# Computed effective electron mass and linear thermal expansion coefficient at 300 K for crystals of space group I-4

Here are 6 crystals of space group I-4. Their effective electron mass and linear thermal expansion coefficient at 300 K were calculated with PBEsol in VASP.

| crystal | electron mass (mₑ) | linear thermal expansion at 300 K (×10⁻⁶/K) |
|---|---|---|
| ZnGa2Te4 | 0.3 | 8.8 |
| SrW2PbO8 | 1.4 | 12.7 |
| LiIn2AgTe4 | 0.1 | 6.7 |
| AlPO4 | 0.6 | 14.8 |
| AlInAg2Te4 | 0.1 | 5.6 |
| AlGaAg2Te4 | 0.1 | 6.1 |

The largest linear thermal expansion coefficient at 300 K belongs to AlPO4 (14.8 ×10⁻⁶/K) and the smallest to AlInAg2Te4 (5.6 ×10⁻⁶/K). The linear thermal expansion coefficient at 300 K and the effective electron mass tend to move together: larger linear thermal expansion coefficient at 300 K, larger effective electron mass. One exception is AlPO4. Its linear thermal expansion coefficient at 300 K is larger than that of SrW2PbO8 (14.8 ×10⁻⁶/K vs 12.7 ×10⁻⁶/K), but its effective electron mass is smaller (0.6 mₑ vs 1.4 mₑ). The 3 crystals that contain silver have a mean linear thermal expansion coefficient at 300 K of 6.1 ×10⁻⁶/K, the others 12.1 ×10⁻⁶/K.